## Table of minimum optical phonon frequency, formation energy, band gap and birefringence for crystals that contain germanium

This table holds calculated values of the minimum optical phonon frequency, formation energy, band gap and birefringence for 13 crystals that contain germanium. The calculations were done in the unnamed plane-wave code at the r2SCAN level.

```
crystal              min. optical phonon at Γ (cm⁻¹)  formation energy (eV/atom)  band gap (eV)  birefringence, extraordinary less ordinary index
Ti4PdPt3Ge4 (P-43m)                              107                       -0.90           1.05                                             0.000
Sr2SiGeO6 (Fm-3m)                                154                       -2.72           2.09                                             0.000
ZnGa2GeN4 (I-42m)                                181                       -0.49           2.09                                             0.006
ZnGeO3 (R3c)                                     126                       -1.69           2.46                                            -0.025
GeO2 (rutile)                                    167                       -1.82           2.51                                             0.081
Cd2SiGeO6 (R3)                                   118                       -1.92           2.73                                             0.048
Si2GeN4 (I-42d)                                  212                       -0.83           3.91                                             0.002
Sr2SiGeN4 (I-4)                                  132                       -1.02           4.01                                            -0.087
GeO2 (P3_121)                                    121                       -1.76           4.22                                             0.028
Si5GeN8 (I-4)                                    232                       -1.00           4.27                                             0.002
TiGeO4 (P6_3mc)                                  -57                       -2.46           4.85                                             0.003
HfGeO4 (I4_1/a)                                  144                       -2.83           5.02                                            -0.059
LiGeBO4 (I-4)                                    242                       -2.26           5.51                                             0.011
```

Among these crystals, GeO2 (rutile) has the highest birefringence, at 0.081, and Sr2SiGeN4 the lowest birefringence, at -0.087. We find no clear connection between the minimum optical phonon frequency and the birefringence in these crystals. In the table of phonon frequencies, a negative entry stands for an imaginary frequency. Such a value tells us that the structure is not stable in this form. These calculations are silent on whether the crystals can be made in practice. Several of them may exist only on paper.